Calculated lattice parameter a and band gap of crystals of space group P31m

The table below lists the lattice parameter a and band gap of 10 crystals of space group P31m, all calculated with PBEsol in SIESTA 5.4.2.

\begin{tabular}{lrr}
\hline
crystal & a (Å) & band gap (eV) \\
\hline
ScAl2B3N6 & 5.080 & 3.464 \\
Si5GeC6 & 5.391 & 2.210 \\
Mg3Si2GeN6 & 5.443 & 0.753 \\
Si5PbC6 & 5.517 & 2.005 \\
Al6PN5 & 5.621 & 3.170 \\
Al2GaAg3S6 & 6.102 & 1.331 \\
Al6P5N & 6.476 & 1.423 \\
Mg3Si2GeP6 & 6.778 & 0.000 \\
Mg3Si2GeAs6 & 7.096 & 0.000 \\
Mg3Si2GeSb6 & 7.643 & 0.000 \\
\hline
\end{tabular}

The largest lattice parameter a in the table belongs to Mg3Si2GeSb6 (7.643 Å), the smallest to ScAl2B3N6 (5.080 Å). The lattice parameter a and the band gap run roughly against each other: a larger lattice parameter a usually comes with a smaller band gap. An exception is found in Al6PN5 and Mg3Si2GeN6, where the crystal with the larger lattice parameter a, Al6PN5 (5.621 Å against 5.443 Å), has the larger band gap, 3.170 eV against 0.753 eV. With PBEsol, calculated band gaps tend to come out smaller than those found in measurements.